Calculated density and formation energy of crystals of space group P-4

The table below lists 14 crystals of space group P-4 with their density and formation energy, all calculated with MACE-MPA-0 in MACE 0.3.16.

\begin{tabular}{lrr}
\hline
crystal & density (g/cm³) & formation energy (eV/atom) \\
\hline
HfSi3O8 & 3.02 & -3.06 \\
Sr3CaTi2Pb2O12 & 6.17 & -2.54 \\
AlGa3In4N8 & 6.19 & -0.32 \\
ScGaN2O8 & 2.97 & -1.04 \\
Ba2Ca2HfTi3O12 & 5.65 & -3.28 \\
Al4Ga3InN8 & 4.87 & -0.90 \\
Al3Ga3In2N8 & 5.37 & -0.69 \\
Al5Ga3N8 & 4.29 & -1.11 \\
SrCa3Ti2Pb2O12 & 5.73 & -2.52 \\
Ba2Ca2Hf3TiO12 & 6.91 & -3.42 \\
SrCa3Hf2Sn2O12 & 6.22 & -2.94 \\
ScGaP2O8 & 2.34 & -2.65 \\
ZnSnAsP & 4.87 & -0.19 \\
TiSi3O8 & 2.08 & -3.00 \\
\hline
\end{tabular}

We see no clear link between the formation energy and the density for these crystals. Keep in mind that these calculations say nothing about whether each crystal can actually be made. Some are known only on paper.